### Calculated minimum direct gap, electron affinity and ionisation energy for films that contain nitrogen

This table covers 14 films that contain nitrogen. Its columns give the minimum direct gap, electron affinity and ionisation energy. The numbers come from PBEsol+D3(BJ) calculations run in GPAW 26.7.0. All structures had been relaxed in advance. That relaxation used PBEsol, a different method.

```
crystal	crystal structure	film	minimum direct gap (eV)	electron affinity (eV)	ionisation energy (eV)
LiMgN(101)	P4_2/mmc	11.5 Å	1.282	1.94	3.2
Al2PN(11-20)	R3m	6.9 Å	1.337	3.95	5.3
AlGaPN(11-20)	P3m1	7.0 Å	1.087	4.27	5.4
NaLiH4N2(010)	Fdd2	8.4 Å	2.338	1.69	4.0
GaN(110)	zinc blende	6.4 Å	1.860	4.16	5.9
In2PN(11-20)	P3m1	5.7 Å	0.681	4.56	5.2
Ga3As2N(11-20)	P3m1	5.6 Å	0.727	4.46	5.1
ZnSiN2(11-20)	P3m1	6.1 Å	1.340	4.11	5.4
Ga4Sb2AsN(11-20)	–	8 Å, N at the surface	0.337	4.25	4.6
BaCSNCl(010)	P2_1/m	9.1 Å	4.008	1.76	5.7
Ga2PN(11-20)	P3m1	7.0 Å	1.118	4.23	5.4
CaGeN2(110)	I-42d	5.7 Å	1.852	2.63	4.4
AlN(110)	zinc blende	10.8 Å	2.668	3.05	5.6
Si3N4(0001)	P6_3/m	4.4 Å	1.409	4.59	5.9
```

The minimum direct gap is largest for BaCSNCl(010). Its value is 4.008 eV. The minimum direct gap is smallest for Ga4Sb2AsN(11-20). Its value is 0.337 eV. Now compare the electron affinity with the minimum direct gap. Crystals with a larger electron affinity mostly have a smaller minimum direct gap. This is a tendency, not a strict rule. Not every crystal follows this trend. Compare GaN(110) with LiMgN(101). GaN(110) has the larger electron affinity of the two, 4.16 eV against 1.94 eV. Yet its minimum direct gap is larger, 1.860 eV against 1.282 eV. Some crystals contain gallium. There are 5 of them. On average, their minimum direct gap is 1.026 eV. For the others, the average is 1.879 eV.